Listed here are 14 crystals of space group P4/mmm together with their Poisson's ratio, elastic constant C12 and elastic constant C33, each calculated with SevenNet-l3i5 in SevenNet.

```
crystal     Poisson's ratio  C12 (GPa)  C33 (GPa)
NaAgO                  0.28       30.3     241.35
Ni5SiAs                0.35      132.7     195.01
Sr2FeBiO6              0.26       57.9     211.34
CuIr                   0.43      154.5     233.88
NaYGe2O6               0.26      101.6     290.14
HfVN2                  0.37      249.8     528.66
TiPbTeO2               0.35      148.1     116.43
NaYPb2O6               0.33       65.2     203.07
BaCa4Si3               0.28       26.6      56.84
MnFe2Ni9               0.31      142.9     234.19
NaYSn2O6               0.29       73.6     298.46
Sr2CaRu3O9             0.34      118.5     217.18
BaSrTi2S6              0.33       55.8     139.75
TaNb4Mo5               0.41      189.8     286.92
```

Crystals with a higher elastic constant C12 tend to have a higher Poisson's ratio as well. NaYGe2O6 and BaSrTi2S6 run against this tendency. NaYGe2O6 has the higher elastic constant C12 of the two (101.6 GPa against 55.8 GPa), yet its Poisson's ratio is lower (0.26 against 0.33). The comparison of Sr2FeBiO6 with NaAgO gives one more exception. Sr2FeBiO6 has the higher elastic constant C12 (57.9 GPa, against 30.3 GPa for NaAgO), while its Poisson's ratio of 0.26 is nonetheless lower than the 0.28 found for NaAgO. For the 4 entries that contain sodium, the Poisson's ratio averages 0.29. The remaining entries average 0.34. In the series NaYGe2O6 0.26, NaYSn2O6 0.29, NaYPb2O6 0.33, only one element changes, moving down its group, and the Poisson's ratio rises at each step.

It should be recorded that these results do not show which of the crystals can actually be prepared. Some are known only from calculation.